Calculated maximum atomic spin moment and maximum gap near the Fermi level are given for 9 point defects in crystals that contain bismuth, using PBE as implemented in SIESTA. All structures had previously been relaxed at the PBEsol level.

| crystal | crystal structure | defect | max. spin moment of an atom (μB) | max. gap near the Fermi level (eV) |
|---|---|---|---|---|
| AlBiO3 | R3c | Zn-doped, cell of 40 atoms | 0.1 | 2.84 |
| Li7BiO6 | R3 | F-doped, cell of 28 atoms | 0.2 | 2.07 |
| NbSi2BiO8 | I-4m2 | P-doped, cell of 36 atoms | 0.5 | 0.44 |
| MnBiSbTe4 | – | Sn-doped, sheet, cell of 28 atoms | 4.4 | 0.22 |
| LaFeBi2O6 | R3 | Cd-doped, cell of 30 atoms | 4.0 | 0.62 |
| BiSbTe3 | – | 14.3% Si, sheet | 0.2 | 0.35 |
| GeBi2Te4 | – | Ti-doped, sheet, cell of 28 atoms | 0.9 | 0.33 |
| Bi2Te3 | – | Bi vacancy, sheet, cell of 34 atoms | 0.3 | 0.72 |
| LaBiO3 | R3c | Ge-doped, cell of 30 atoms | 0.3 | 1.65 |

The data show a tendency for maximum atomic spin moment to be smaller where maximum gap near the Fermi level is larger. Compared with BiSbTe3 with 14.3% Si, Cd-doped LaFeBi2O6 has a larger maximum gap near the Fermi level (0.62 eV versus 0.35 eV) and yet a larger maximum atomic spin moment (4.0 μB versus 0.2 μB).